## Rhenium-doped crystals and their calculated change in volume per atom and maximum atomic spin moment

We consider 6 rhenium-doped crystals. Their change in volume per atom and maximum atomic spin moment were calculated at the rVV10 level with the unnamed code and are listed in the table.

```
crystal  crystal structure                      defect  change in volume (%)  max. spin moment of an atom (μB)
GeSe                  Pnma  Re-doped, cell of 32 atoms                 -3.06                              0.77
Sb2Te3                R-3m  Re-doped, cell of 35 atoms                 -1.53                              1.08
PtSe2            CdI2 type  Re-doped, cell of 27 atoms                  0.74                              1.53
HfS2             CdI2 type  Re-doped, cell of 27 atoms                 -1.62                              1.75
HfSe2            CdI2 type  Re-doped, cell of 54 atoms                 -0.80                              1.86
InSe                 P-6m2  Re-doped, cell of 32 atoms                 -2.79                              2.21
```

Sorting the crystals by maximum atomic spin moment does not bring any clear order into their changes in volume per atom. The change in volume per atom ranges from -3.06 % for Re-doped GeSe to 0.74 % for Re-doped PtSe2.